Below you'll find 11 crystals of space group P6_3/mmc with their volume per atom, density and minimum optical phonon frequency. These are calculated values. The method was r2SCAN, run in the unnamed code.

| crystal | volume per atom (Å³) | density (g/cm³) | min. optical phonon at Γ (cm⁻¹) |
|---|---|---|---|
| Na3Sb | 29.1 | 2.718 | 47.46 |
| AlCuS2 | 18.5 | 3.470 | 26.04 |
| AlCuSe2 | 22.0 | 4.697 | 12.66 |
| AlCuO2 | 9.9 | 5.141 | 76.73 |
| Ga2O3 | 10.2 | 6.110 | 94.77 |
| LiGePb | 22.5 | 7.060 | 25.68 |
| TaPbS2 | 22.0 | 8.548 | 15.14 |
| Cu3Sn | 14.0 | 9.142 | 85.55 |
| ThRh2 | 18.9 | 12.804 | 60.77 |
| ThHg2 | 25.9 | 13.546 | 57.80 |
| HfRe2 | 17.1 | 17.831 | 73.54 |

For minimum optical phonon frequency, Ga2O3 is at the top with 94.77 cm⁻¹. AlCuSe2 is at the bottom with 12.66 cm⁻¹. Crystals with a larger volume per atom mostly have a lower minimum optical phonon frequency. It is a tendency, not a strict rule.

Na3Sb is one case that doesn't fit. Its volume per atom of 29.1 Å³ is larger than the 22.0 Å³ of AlCuSe2. Its minimum optical phonon frequency of 47.46 cm⁻¹ is higher than the 12.66 cm⁻¹ of AlCuSe2. Likewise, ThHg2 and TaPbS2 do not follow it. For volume per atom, ThHg2 comes out at 25.9 Å³ and TaPbS2 at 22.0 Å³, so ThHg2 has the larger volume per atom. For minimum optical phonon frequency, ThHg2 gives 57.80 cm⁻¹ and TaPbS2 gives 15.14 cm⁻¹, so the minimum optical phonon frequency of ThHg2 is higher.